We calculate the volume per atom, density and formation energy of 14 crystals of space group P-3m1 that contain sulfur with PET-OMat-S, using UPET 0.3.1, and collect the results in the table below.

| crystal | volume per atom (Å³) | density (g/cm³) | formation energy (eV/atom) |
|---|---|---|---|
| Ba4HgSnS6 | 30.00 | 4.89 | -1.408 |
| Sr3SeS2 | 28.99 | 3.88 | -2.120 |
| BaCa2S3 | 26.55 | 3.27 | -2.090 |
| Sn2PbS3 | 25.66 | 5.83 | -0.465 |
| Eu4HgSnS6 | 25.39 | 6.10 | -1.493 |
| Ca3SeS2 | 24.40 | 2.99 | -2.108 |
| Ba2TiVS6 | 22.73 | 4.13 | -1.512 |
| Ag3Bi2AsS6 | 21.47 | 6.50 | -0.144 |
| BaSrNi2S6 | 21.26 | 4.18 | -0.875 |
| Nb2GaAsS4 | 19.95 | 4.77 | -0.714 |
| MnZnS2 | 17.17 | 4.46 | -0.509 |
| NaCu4S4 | 17.07 | 4.38 | -0.375 |
| TiCuS2 | 15.37 | 4.74 | -0.887 |
| CrCuS2 | 15.22 | 4.90 | -0.451 |

Sort the table by formation energy, and the density mostly increases along with it. The tendency breaks for NaCu4S4 and Eu4HgSnS6. With -0.375 eV/atom against -1.493 eV/atom, the formation energy of NaCu4S4 is higher, yet its density (4.38 g/cm³) is lower than that of Eu4HgSnS6 (6.10 g/cm³). The density is highest for Ag3Bi2AsS6, at 6.50 g/cm³, and lowest for Ca3SeS2, at 2.99 g/cm³. Averaged over the 3 crystals that contain tin, the density comes to 5.61 g/cm³. The other crystals give a mean of 4.38 g/cm³.